**Table: lattice parameter c and mean nearest-neighbour distance of crystals of space group Pnnm that contain carbon**

The following table covers 7 crystals of space group Pnnm that contain carbon. It shows their calculated lattice parameter c and mean nearest-neighbour distance, obtained with HSE06 in the unnamed code.

| crystal | c (Å) | mean nearest-neighbour distance (Å) |
|---|---|---|
| Zr2CN | 3.218 | 2.30 |
| Hf2CN | 3.189 | 2.28 |
| Nb2C | 3.056 | 2.15 |
| Ta2C | 3.050 | 2.15 |
| W2C | 3.011 | 2.10 |
| Mo2C | 2.999 | 2.08 |
| Ti2CN | 2.960 | 2.11 |

The mean nearest-neighbour distance is largest for Zr2CN (2.30 Å) and smallest for Mo2C (2.08 Å). Compare the columns for mean nearest-neighbour distance and lattice parameter c. Where the mean nearest-neighbour distance is larger, the lattice parameter c is mostly larger too. The tendency does not hold everywhere. Take Ti2CN and W2C. The mean nearest-neighbour distance of Ti2CN is 2.11 Å and that of W2C is 2.10 Å, so Ti2CN has the larger mean nearest-neighbour distance. Even so, the lattice parameter c of Ti2CN is smaller than that of W2C, 2.960 Å compared with 3.011 Å. The mean nearest-neighbour distance has no steady direction along Ti2CN 2.11 Å, Zr2CN 2.30 Å, Hf2CN 2.28 Å, even though each step only replaces one element by the next one down its group.